**Table of formation energy, elastic constant C11, elastic constant C33 and band gap for crystals that contain oxygen**

This table holds calculated formation energy, elastic constant C11, elastic constant C33 and band gap for 9 crystals that contain oxygen. The calculations used LDA and were run in the unnamed plane-wave code.

```
crystal    structure  formation energy (eV/atom)  C11 (GPa)  C33 (GPa)  band gap (eV)
LaNbSi2O8      I-4m2                     -3.1431     370.30      457.4          2.393
Rb2TaNbO6     P4/mmm                     -2.8804     448.91      448.1          1.549
Ca2TiRuO6     P4/mmm                     -2.7923     326.50      442.6          0.000
LaYAl2O6      P4/mmm                     -3.6633     401.47      404.8          3.139
Sr2TiBiO6     P4/mmm                     -2.6900     269.00      308.4          0.000
Zn5CdO6         P3m1                     -1.5706     196.84      239.6          0.197
CaWO4         I4_1/a                     -2.9662     163.67      148.4          4.055
Sb2SeO2       I4/mmm                     -1.0735     186.06      139.9          0.000
LiBiSO        P4/nmm                     -1.3141     159.27       95.5          1.488
```

In this set, Rb2TaNbO6 has the highest elastic constant C11 and LiBiSO the lowest elastic constant C11, with values of 448.91 GPa and 159.27 GPa. Crystals with a higher elastic constant C33 mostly have a higher elastic constant C11 as well. Against this trend, LaNbSi2O8 has an elastic constant C11 of 370.30 GPa, which is lower than the 448.91 GPa of Rb2TaNbO6, although its elastic constant C33 of 457.4 GPa is higher than the 448.1 GPa of Rb2TaNbO6. Although Rb2TaNbO6 and Ca2TiRuO6 match closely in elastic constant C33 (448.1 GPa against 442.6 GPa), their elastic constant C11 is clearly different (448.91 GPa against 326.50 GPa).